In this exercise we look at 13 point defects in crystals that contain lanthanum. Their maximum shift of a host atom and defect formation energy were calculated with MACE-MPA-0, using MACE, and are listed in the table.

| crystal | crystal structure | defect | max. shift of a host atom (Å) | defect formation energy (eV) |
|---|---|---|---|---|
| CaLaCu4Ge4 | C2/m | Cu interstitial, cell of 31 atoms | 0.439 | 1.7 |
| La2H5 | I4_1/amd | La vacancy, cell of 27 atoms | 0.324 | 2.9 |
| LaB6 | Pm-3m | O interstitial, cell of 29 atoms | 0.306 | -0.5 |
| LaNiBN | P4/nmm | La vacancy, cell of 31 atoms | 0.280 | 3.8 |
| LaYAl2O6 | Imm2 | Al vacancy, cell of 39 atoms | 0.260 | 11.2 |
| Ba2LaTlCu2O7 | Pmm2 | O vacancy (site 1 of 4), cell of 25 atoms | 0.174 | 2.7 |
| NaLaNi4Si2 | P-6m2 | Ni vacancy (site 2 of 2), cell of 31 atoms | 0.156 | 0.5 |
| CsLaS2 | R-3m | Cs vacancy, +2% biaxial strain in the (0001) plane, cell of 27 atoms | 0.150 | 2.4 |
| Ca3LaSi8 | P-4m2 | Si vacancy (site 1 of 4), cell of 23 atoms | 0.141 | 0.3 |
| La2Lu2Y2O9 | P3m1 | Lu-on-La antisite (site 2 of 2), cell of 45 atoms | 0.139 | -0.7 |
| LaCo2P2 | I4/mmm | La vacancy, cell of 24 atoms | 0.107 | 3.7 |
| LaMg7 | P4/mmm | Mg vacancy (site 2 of 4), +2% biaxial strain in the (001) plane, cell of 63 atoms | 0.098 | 1.4 |
| La5Pb3Cl | P6_3/mcm | Cl vacancy, cell of 35 atoms | 0.052 | 4.0 |

The maximum shift of a host atom ranges from 0.052 Å for the Cl vacancy in La5Pb3Cl to 0.439 Å for the Cu interstitial in CaLaCu4Ge4. For these crystals, the defect formation energy does not follow the maximum shift of a host atom in any clear way.

Defect energies in this section assume neutral defects and atoms exchanged with the pure elements.